## Crystals that contain vanadium: elastic constant C11, elastic constant C13 and transverse speed of sound

We calculated elastic constant C11, elastic constant C13 and transverse speed of sound for 11 crystals that contain vanadium. The method was PET-OMat-S. The program was UPET. The results are listed below.

| crystal | C11 (GPa) | C13 (GPa) | transverse speed of sound (km/s) |
|---|---|---|---|
| Ta2VC3 (P-3m1) | 536.6 | 186.94 | 4.0 |
| Nb3VWC5 (R3m) | 500.6 | 207.20 | 4.3 |
| NbVCN (P3m1) | 495.8 | 180.29 | 4.3 |
| Ti4VC5 (R-3m) | 476.2 | 149.61 | 5.8 |
| ZrV2C3 (I4/mmm) | 461.2 | 111.27 | 5.1 |
| Ta6VSiC4 (P-6m2) | 375.7 | 162.88 | 2.7 |
| TiVC (P3m1) | 363.8 | 76.11 | 3.4 |
| V2W (I4/mmm) | 299.8 | 160.26 | 1.9 |
| LaVSO2 (P4/mmm) | 241.6 | 32.75 | 3.1 |
| VGaCu2Se4 (I-4) | 76.2 | 54.21 | 1.9 |
| Ba3Sr3V2N6 (P-6) | 39.3 | 40.13 | 2.0 |

- The 7 crystals that contain carbon have a mean transverse speed of sound of 4.2 km/s. The others have a mean of 2.2 km/s.
- Where the transverse speed of sound is higher, the elastic constant C11 is usually higher too.
- Ti4VC5 and Ta2VC3 are one exception to this. The transverse speed of sound of Ti4VC5 is higher (5.8 km/s against 4.0 km/s). Its elastic constant C11 is lower (476.2 GPa against 536.6 GPa).

Not every crystal listed here is known to be synthesizable. Some are hypothetical.